# Poisson's ratio, density and mean nearest-neighbour distance of crystals of space group P-4m2: Calculated Values

For 6 crystals of space group P-4m2, the Poisson's ratio, density and mean nearest-neighbour distance were calculated with PBEsol+D3(BJ) using GPAW, and the table gives the results.

```
crystal,Poisson's ratio,density (g/cm³),mean nearest-neighbour distance (Å)
B2AsP,0.149,4.309,1.9812
Cd2SeS,0.385,5.471,2.5281
B2SbAs,0.171,5.954,2.1187
TlCuS2,0.370,6.521,2.3327
GaInN2,0.318,6.628,2.0202
Hg2SeS,0.404,8.028,2.5606
```

In most pairs, the crystal with the higher Poisson's ratio also has the larger mean nearest-neighbour distance. Compare GaInN2 with B2SbAs: the Poisson's ratio is 0.318 against 0.171, while the mean nearest-neighbour distance is 2.0202 Å against 2.1187 Å, so GaInN2 has the smaller mean nearest-neighbour distance despite the higher Poisson's ratio.

At 0.404, the Poisson's ratio of Hg2SeS is the highest in the set, and at 0.149, that of B2AsP is the lowest. Split by whether they contain sulfur, the crystals differ in mean Poisson's ratio: 0.386 for those 3, 0.213 for the others.